For 10 films that contain aluminium, the table gives the mean nearest-neighbour distance, work function and surface energy that GPAW 26.7.0 yields at the PBEsol level.

```
crystal       crystal structure    film  mean nearest-neighbour distance (Å)  work function (eV)  surface energy (J/m²)
YAlGe(010)                 Cmcm  15.5 Å                                2.795                2.60                  1.414
SrAl4(100)               I4/mmm  13.2 Å                                2.783                3.69                  0.880
Sc2ZnAl(110)            Heusler   9.4 Å                                2.849                3.90                  1.494
MgAl2Cu(001)               Cmcm   7.0 Å                                2.483                3.98                  1.565
ZrAl3(100)               I4/mmm   4.0 Å                                2.737                4.02                  1.873
Al3Cu(010)                 C2/m   6.9 Å                                2.616                4.23                  1.154
AlCu(010)                P2_1/m   8.1 Å                                2.449                4.25                  1.549
NbAl3(100)               I4/mmm   5.7 Å                                2.696                4.44                  2.201
AlB2(11-20)              P6/mmm   9.0 Å                                1.914                4.85                  2.335
AlGeP(11-20)               P3m1   5.9 Å                                2.364                5.09                  1.028
```

Of all entries, Sc2ZnAl(110) has the largest mean nearest-neighbour distance, at 2.849 Å, and AlB2(11-20) has the smallest, at 1.914 Å. Crystals with a larger mean nearest-neighbour distance mostly have a smaller work function. NbAl3(100) and MgAl2Cu(001) run against this tendency: NbAl3(100) has the larger mean nearest-neighbour distance of the two (2.696 Å against 2.483 Å), yet its work function, 4.44 eV, is larger than that of MgAl2Cu(001), 3.98 eV.